Calculated bulk modulus and transverse speed of sound of 9 crystals of space group R-3m that contain tin are given below. Method: PET-MAD-S 1.6. Program: UPET. The column of mean atomic mass follows directly from each formula.

```json
[
  {"crystal": "Cs2SnBr3Cl3", "bulk modulus (GPa)": 11.45, "mean atomic mass (u)": 81, "transverse speed of sound (km/s)": 1.232},
  {"crystal": "GeSn4Te5", "bulk modulus (GPa)": 38.84, "mean atomic mass (u)": 119, "transverse speed of sound (km/s)": 1.909},
  {"crystal": "MgSn2Bi2", "bulk modulus (GPa)": 39.58, "mean atomic mass (u)": 136, "transverse speed of sound (km/s)": 1.645},
  {"crystal": "MgSn2Sb2", "bulk modulus (GPa)": 41.82, "mean atomic mass (u)": 101, "transverse speed of sound (km/s)": 1.986},
  {"crystal": "MgSn2P2", "bulk modulus (GPa)": 42.64, "mean atomic mass (u)": 65, "transverse speed of sound (km/s)": 2.477},
  {"crystal": "MgSn2As2", "bulk modulus (GPa)": 43.66, "mean atomic mass (u)": 82, "transverse speed of sound (km/s)": 2.160},
  {"crystal": "InCuSn", "bulk modulus (GPa)": 62.77, "mean atomic mass (u)": 99, "transverse speed of sound (km/s)": 1.639},
  {"crystal": "AuSn", "bulk modulus (GPa)": 66.21, "mean atomic mass (u)": 158, "transverse speed of sound (km/s)": 1.000},
  {"crystal": "GeSn5N8", "bulk modulus (GPa)": 187.80, "mean atomic mass (u)": 56, "transverse speed of sound (km/s)": 3.828}
]
```

- Mean atomic mass and transverse speed of sound tend to move in opposite directions: where mean atomic mass is higher, transverse speed of sound is mostly lower.
- Against the tendency: mean atomic mass 119 u for GeSn4Te5 and 81 u for Cs2SnBr3Cl3, transverse speed of sound 1.909 km/s and 1.232 km/s. The transverse speed of sound of GeSn4Te5 is thus higher despite its higher mean atomic mass.
- The series MgSn2P2 2.477 km/s, MgSn2As2 2.160 km/s, MgSn2Sb2 1.986 km/s, MgSn2Bi2 1.645 km/s replaces one element by the next below it in its group. The transverse speed of sound falls at each step.
- The transverse speed of sound of GeSn5N8, 3.828 km/s, is the highest in the table. That of AuSn, 1.000 km/s, is the lowest.